Table of distance to the site's neighbours, density of states near the Fermi level and change in volume per atom for point defects in crystals that contain vanadium

Below are the distance to the site's neighbours, density of states near the Fermi level and change in volume per atom for 14 point defects in crystals that contain vanadium. All values come from PBEsol calculations that I ran in VASP 6.6.1.

```
crystal,crystal structure,defect,mean distance to neighbours (Å),DOS within 0.4 eV of the Fermi level (states/eV per atom),change in volume (%)
Zr2V3Fe,R-3m,25% Sc,2.998,1.07,-0.5
V2Al3As3,R32,8.33% Mg,2.927,0.63,0.8
TiVSi4,P2_1/m,6.25% Zn,2.714,0.39,0.2
V3Ir,Pm-3n,25% Ni,2.613,0.93,-1.7
VWCN,R3m,14.3% O,2.332,0.52,0.2
Li2HfVO4,P4/mmm,25% Ag,2.287,0.25,5.7
Hf2Ta2VC5,R3m,20% N,2.258,0.30,-1.0
Hf3VN4,R-3m,16.7% Zr,2.250,0.45,0.5
Nb3V2CN4,Amm2,12.5% B,2.225,0.50,1.7
Hf2Ti2VN5,I4mm,20% C,2.180,0.50,1.5
LiVO2,P4/mmm,"Pd-doped, cell of 32 atoms",2.150,0.57,3.8
VCrWN3,P3m1,16.7% C,2.093,0.49,0.3
TaVH,Cm,25% Nb,2.058,0.62,-0.1
Ti3VAl2C2,P3m1,25% N,2.037,0.46,-0.8
```

Density of states near the Fermi level and change in volume per atom do not appear to be related in any obvious way here. Li2HfVO4 with 25% Ag has the largest change in volume per atom in the table, at 5.7 %, and V3Ir with 25% Ni the smallest change in volume per atom, at -1.7 %.